The table lists 6 crystals of space group Ama2 that contain oxygen with their formation energy and lattice parameter a. Every value comes from my SevenNet-l3i5 calculations in SevenNet 0.13.0.

<table>
<tr><th>crystal</th><th>formation energy (eV/atom)</th><th>a (Å)</th></tr>
<tr><td>AuBiO3</td><td>−0.687</td><td>5.6863</td></tr>
<tr><td>BaTiSnPbO6</td><td>−2.217</td><td>7.8487</td></tr>
<tr><td>SiO2</td><td>−2.801</td><td>8.4131</td></tr>
<tr><td>Al2PbO4</td><td>−2.504</td><td>8.5770</td></tr>
<tr><td>Ga2SnO4</td><td>−1.664</td><td>8.6192</td></tr>
<tr><td>Ga2PbO4</td><td>−1.671</td><td>8.7231</td></tr>
</table>

As far as I can tell, knowing the formation energy of a crystal in this set tells you little about its lattice parameter a. The spread in lattice parameter a is set by Ga2PbO4, at 8.7231 Å, and AuBiO3, at 5.6863 Å.